**The surface energy and work function of films with (010) faces**

Calculations with PBEsol in Quantum ESPRESSO 7.5 have given us the surface energy and work function of 14 films with (010) faces, which are set out in the table below.

\begin{tabular}{lrrrr}
\hline
crystal & crystal structure & film & surface energy (J/m²) & work function (eV) \\
\hline
CuF2(010) & P2\_1/c & 9.3 Å & 0.5 & 7.18 \\
Fe5Co(010) & Cmmm & 6.0 Å & 2.9 & 5.00 \\
TiTa(010) & Cmmm & 9.2 Å & 2.3 & 4.73 \\
Al3Cu(010) & C2/m & 8.4 Å & 1.1 & 4.12 \\
MgFeF4(010) & Cmmm & 3.4 Å & 0.8 & 3.33 \\
AlRu3(010) & Immm & 8.6 Å & 2.2 & 4.88 \\
Ti2CN(010) & C2/m & 6.0 Å & 3.5 & 3.76 \\
PdGe(010) & Pnma & 7.2 Å & 1.4 & 4.59 \\
CoNi2Pt2(010) & Imm2 & 5.4 Å & 2.4 & 5.23 \\
AlIn2SbP2(010) & Imm2 & 6.3 Å & 0.7 & 4.64 \\
Co4SiGe(010) & P2\_1/m & 3.7 Å & 2.2 & 4.83 \\
Nb3CN2(010) & Amm2 & 18.3 Å & 3.4 & 4.16 \\
Fe2Co2NiPt(010) & Amm2 & 3.6 Å & 2.7 & 4.86 \\
TiSi(010) & Pnma & 9.1 Å & 2.2 & 3.96 \\
\hline
\end{tabular}

Among these crystals, Ti2CN(010) has the highest surface energy, at 3.5 J/m², while CuF2(010) has the lowest, at 0.5 J/m². The work function and the surface energy do not appear to be connected in any clear way for these crystals.